# Electron affinity, band gap, energy above the bulk and ionisation energy for single layers that contain oxygen

The table below lists the electron affinity, band gap, energy above the bulk and ionisation energy of 7 single layers that contain oxygen, calculated with LDA in SIESTA.

```
crystal   electron affinity (eV)  band gap (eV)  energy above the bulk (J/m²)  ionisation energy (eV)
SnPb2O3                      2.2            2.4                         0.445                    4.51
Bi2S2O                       4.5            0.9                         0.623                    5.35
YIO                          3.0            3.4                         0.180                    6.41
AgBiCl2O                     3.9            0.5                         1.202                    4.38
HfSnO3                       2.1            3.5                         0.277                    5.52
LiHO                         0.7            4.7                         0.567                    5.35
PbSeO3                       2.5            3.5                         0.873                    5.99
```

The electron affinity and the band gap broadly move in opposite directions. Crystals with a larger electron affinity mostly have a smaller band gap. Compare Bi2S2O with AgBiCl2O. The electron affinity is 4.5 eV for Bi2S2O and 3.9 eV for AgBiCl2O, so it is larger for Bi2S2O, yet the band gap of Bi2S2O, 0.9 eV, is larger than the 0.5 eV of AgBiCl2O. At the upper end of the band gap values is LiHO with 4.7 eV. At the lower end is AgBiCl2O with 0.5 eV.